## Comparison of Debye temperature and formation energy across crystals that contain selenium

All 10 crystals that contain selenium in the table were calculated in VASP with PBEsol, and the Debye temperature and formation energy given are the resulting values.

| crystal | structure | elastic Debye temperature (K) | formation energy (eV/atom) |
|---|---|---|---|
| Cd3HgTe2Se2 | P3m1 | 158 | −0.379 |
| Cd3SeS2 | Imm2 | 205 | −0.596 |
| Cd4SeS3 | Amm2 | 208 | −0.597 |
| CdPb2SeS2 | P-3m1 | 209 | −0.518 |
| MgCuSe2 | P-6m2 | 210 | −0.551 |
| SnPb4Se2S3 | I4/mmm | 224 | −0.513 |
| MgSc4ZnSe8 | F-43m | 258 | −1.480 |
| BeCd2SeS2 | Imm2 | 273 | −0.697 |
| SrCa2Se3 | P-3m1 | 307 | −2.045 |
| Zn4SeS3 | P-43m | 332 | −0.770 |

Cd3HgTe2Se2 has the highest formation energy in the table, at −0.379 eV/atom, while SrCa2Se3 has the lowest formation energy, at −2.045 eV/atom. Crystals with a higher formation energy mostly show a lower Debye temperature, with some exceptions. Comparing SnPb4Se2S3 and Cd3SeS2 shows an exception. The formation energy is higher for SnPb4Se2S3 (−0.513 eV/atom) than for Cd3SeS2 (−0.596 eV/atom). The Debye temperature, however, is higher for SnPb4Se2S3 (224 K) than for Cd3SeS2 (205 K). Averaged over the 5 entries that contain cadmium, the formation energy comes to −0.557 eV/atom, against −1.072 eV/atom for the remaining crystals.